Below are 9 sheets that contain tantalum. For each one, the table gives density of states near the Fermi level and work function. The values come from r2SCAN+rVV10 calculations in VASP 6.6.1.

```json
[
  {"crystal": "TaMoS4", "form": "single layer", "DOS within 0.2 eV of the Fermi level (states/eV per atom)": 0.4, "work function (eV)": 6.1},
  {"crystal": "TaMoSe4", "form": "5 layers", "DOS within 0.2 eV of the Fermi level (states/eV per atom)": 0.5, "work function (eV)": 5.7},
  {"crystal": "TaSe2", "form": "single layer", "DOS within 0.2 eV of the Fermi level (states/eV per atom)": 0.8, "work function (eV)": 5.6},
  {"crystal": "TaTeSe", "form": "single layer", "DOS within 0.2 eV of the Fermi level (states/eV per atom)": 0.8, "work function (eV)": 5.2},
  {"crystal": "Ti2TaSe6", "form": "single layer", "DOS within 0.2 eV of the Fermi level (states/eV per atom)": 0.4, "work function (eV)": 5.1},
  {"crystal": "TaS2", "form": "single layer", "DOS within 0.2 eV of the Fermi level (states/eV per atom)": 0.5, "work function (eV)": 5.1},
  {"crystal": "TaTe2", "form": "single layer", "DOS within 0.2 eV of the Fermi level (states/eV per atom)": 0.9, "work function (eV)": 5.0},
  {"crystal": "HfTaTe2S2", "form": "single layer", "DOS within 0.2 eV of the Fermi level (states/eV per atom)": 0.5, "work function (eV)": 4.7},
  {"crystal": "HfTaTe4", "form": "single layer", "DOS within 0.2 eV of the Fermi level (states/eV per atom)": 0.5, "work function (eV)": 4.6}
]
```

Work function does not tell us much about density of states near the Fermi level here. There is no clear pattern. The largest work function in the table belongs to TaMoS4. The smallest belongs to HfTaTe4. Group the crystals. 4 of them contain tellurium, with a mean work function of 4.9 eV. The others give a mean of 5.5 eV.